**Computed maximum atomic spin moment and band gap of crystals of space group C2/m**

For 7 crystals of space group C2/m, the maximum atomic spin moment and band gap given here were computed at the HSE06 level using VASP. The crystal structures used here had previously been relaxed with PBE. Unlike the other columns, the mean atomic mass is obtained from the formula rather than from the calculations.

<table>
<tr><th>crystal</th><th>max. spin moment of an atom (μB)</th><th>band gap (eV)</th><th>mean atomic mass (u)</th></tr>
<tr><td>LiCrO2</td><td>2.9</td><td>4.7</td><td>22.73</td></tr>
<tr><td>V2MnO6</td><td>4.5</td><td>2.1</td><td>28.09</td></tr>
<tr><td>MgMnS2</td><td>4.5</td><td>3.0</td><td>35.84</td></tr>
<tr><td>NaCrSe2</td><td>3.2</td><td>1.3</td><td>58.23</td></tr>
<tr><td>CuCrO2</td><td>2.9</td><td>3.1</td><td>36.88</td></tr>
<tr><td>MnH4Br2O2</td><td>4.6</td><td>4.5</td><td>27.86</td></tr>
<tr><td>MnGeS2</td><td>4.5</td><td>1.3</td><td>47.92</td></tr>
</table>

With mean atomic masses of 28.09 u and 27.86 u, V2MnO6 and MnH4Br2O2 are nearly alike in this respect, but their band gaps, 2.1 eV and 4.5 eV, are clearly apart. The mean atomic masses and band gaps broadly run against each other: where the mean atomic mass is higher, the band gap is mostly smaller. One departure concerns CuCrO2 and V2MnO6. The mean atomic mass is 36.88 u for CuCrO2 and 28.09 u for V2MnO6, while the band gap is 3.1 eV and 2.1 eV respectively, so the band gap of CuCrO2 is larger despite the higher mean atomic mass. Splitting the table by whether the crystals contain oxygen gives mean band gaps of 3.6 eV for those 4 and 1.9 eV for the rest.